I calculated the outward shift of the neighbours, maximum shift of a host atom and defect formation energy of 9 indium vacancies in crystals that contain sulfur with PET-OMat-S+D3(BJ), using UPET, and collect the results in the table below.

```
crystal	crystal structure	defect	mean outward shift of neighbours (Å)	max. shift of a host atom (Å)	defect formation energy (eV)
GaInAg2S4	I-4	In vacancy, cell of 31 atoms	-0.19	0.2	4.089
GaInSeS	P3m1	In vacancy (next to 1 Ga and 3 S), cell of 31 atoms	-0.08	0.7	3.170
In2SeS	P3m1	In vacancy (site 3 of 4), cell of 31 atoms	-0.79	1.2	2.453
GaIn3Se3S	P3m1	In vacancy (site 1 of 3), cell of 31 atoms	-0.80	1.3	2.327
ZnIn2S4	P6_3mc	In vacancy (4-fold site), cell of 41 atoms	-0.38	0.5	3.894
In4Se3S	P3m1	In vacancy (site 4 of 4), cell of 31 atoms	0.02	1.2	2.625
Ga3InS4	P3m1	In vacancy, cell of 31 atoms	0.10	1.3	3.220
In4Te2SeS	P3m1	In vacancy (site 1 of 4), cell of 31 atoms	0.24	1.3	2.529
InS	R3m	In vacancy (site 1 of 2), cell of 27 atoms	0.26	1.6	1.219
```

Crystals with a larger maximum shift of a host atom tend to have a lower defect formation energy, although the trend is not strict. The trend breaks down for the In vacancy in Ga3InS4 relative to the In vacancy in In2SeS. Its maximum shift of a host atom is larger, at 1.3 Å against 1.2 Å, but its defect formation energy is higher, at 3.220 eV against 2.453 eV. At 1.6 Å, the maximum shift of a host atom of the In vacancy in InS is the largest in the table. The smallest maximum shift of a host atom, 0.2 Å, belongs to the In vacancy in GaInAg2S4.

The reported defect energies apply to neutral defects and use the pure elements as the source and sink of atoms.